**Crystals that contain niobium: densities of states near the Fermi level**

In the following table I have gathered the densities of states near the Fermi level of 7 crystals that contain niobium, which were obtained from r2SCAN calculations carried out in Quantum ESPRESSO. These calculations start from crystal structures which had been relaxed with LDA beforehand. The column for mean atomic mass follows from the formula alone and is therefore not a calculated result.

```
crystal,structure,mean atomic mass (u),DOS within 0.2 eV of the Fermi level (states/eV per atom)
NbRu,CsCl type,96.99,1.39
Hf5Nb3,Pm,146.40,1.03
NbNiSi,half-Heusler,59.89,0.84
NbN,rock salt,53.46,0.45
HfTiNbN3,P3m1,60.21,0.36
BaSrNb2O6,P4/mmm,50.68,0.24
SrCaNb2O6,P4/mmm,40.95,0.24
```

In most cases, the crystals with a higher density of states near the Fermi level are also the ones whose mean atomic mass is higher, so the two properties tend to rise together. One exception can be seen when comparing NbRu with Hf5Nb3. Although NbRu has the higher density of states near the Fermi level (1.39 states/eV per atom against 1.03 states/eV per atom), its mean atomic mass of 96.99 u is lower than that of Hf5Nb3, which is 146.40 u.

It should be kept in mind that calculations of this kind do not show whether all of these crystals can actually be made, and some of them exist only on paper.